## Comparing formation energy and band gap across crystals of 5 elements

For this part of the report we calculated the formation energy and band gap of 10 crystals of 5 elements using PW91 in VASP 6.6.1, and the results are collected in the table.

```
crystal             formation energy (eV/atom)  band gap (eV)
ZrHfSiGeO8 (Pmmm)                      -2.6872          1.343
SrCaTiSnO6 (Pmmm)                      -2.7054          2.809
BaSrTiSnO6 (Pmmm)                      -2.7284          2.364
K4Pb2P2BrCl (Immm)                     -0.6229          0.000
KLiTaNbO6 (R3)                         -2.6746          2.681
Ba3SrTaNbO9 (P3m1)                     -3.0616          3.173
Zr3CoRuWSi3 (Pm)                       -0.7773          0.000
SrTiSnPbO6 (Pmmm)                      -2.3227          2.521
LiTaNbHO6 (R3)                         -2.3289          2.892
Y2Re4SiGeC2 (Amm2)                     -0.3991          0.000
```

Most of the time, the crystals whose band gap is larger are the ones whose formation energy is lower. LiTaNbHO6 and BaSrTiSnO6 depart from this pattern. The band gap is larger for LiTaNbHO6 (2.892 eV) than for BaSrTiSnO6 (2.364 eV), yet the formation energy of LiTaNbHO6, at -2.3289 eV/atom, is higher than the -2.7284 eV/atom found for BaSrTiSnO6. Of all the crystals in the table, Y2Re4SiGeC2 has the highest formation energy (-0.3991 eV/atom) and Ba3SrTaNbO9 the lowest (-3.0616 eV/atom). The 7 crystals that contain oxygen have a mean formation energy of -2.6441 eV/atom, compared with -0.5998 eV/atom for the others. We should keep in mind that PW91 usually underestimates band gaps compared with measurements.